# Calculated maximum atomic spin moment and mean nearest-neighbour distance of films with (100) faces

The table below lists the maximum atomic spin moment and mean nearest-neighbour distance of 9 films with (100) faces, as calculated with PBEsol in VASP 6.6.1.

| crystal | crystal structure | film | max. spin moment of an atom (μB) | mean nearest-neighbour distance (Å) |
|---|---|---|---|---|
| Mg3ZnCuO5(100) | – | 9 Å, Cu at the surface | 0.20 | 1.97 |
| VO2(100) | rutile | 11.3 Å | 1.26 | 1.84 |
| GdNiSi(100) | P4/nmm | 6.0 Å | 6.85 | 2.46 |
| MnCoAs(100) | Pmm2 | 5.3 Å | 3.53 | 2.35 |
| NaNiO2(100) | C2/m | 7.5 Å | 0.64 | 1.94 |
| NbCrO4(100) | I-4m2 | 3.9 Å | 2.69 | 1.88 |
| GdFe2Ge2(100) | I4/mmm | 8.0 Å | 6.72 | 2.43 |
| FeNi3(100) | I4/mmm | 5.2 Å | 3.00 | 2.43 |
| CrSnO4(100) | Cmmm | 13.0 Å | 2.15 | 1.90 |

As a rule, though not without exceptions, the mean nearest-neighbour distance is larger for those crystals whose maximum atomic spin moment is larger. An exception to this is found in NbCrO4(100) and Mg3ZnCuO5(100). The maximum atomic spin moment of NbCrO4(100) is larger (2.69 μB against 0.20 μB), yet its mean nearest-neighbour distance is smaller, at 1.88 Å compared with 1.97 Å. At one end of the range lies GdNiSi(100), whose maximum atomic spin moment of 6.85 μB is the largest in the table. At the other end lies Mg3ZnCuO5(100), with 0.20 μB.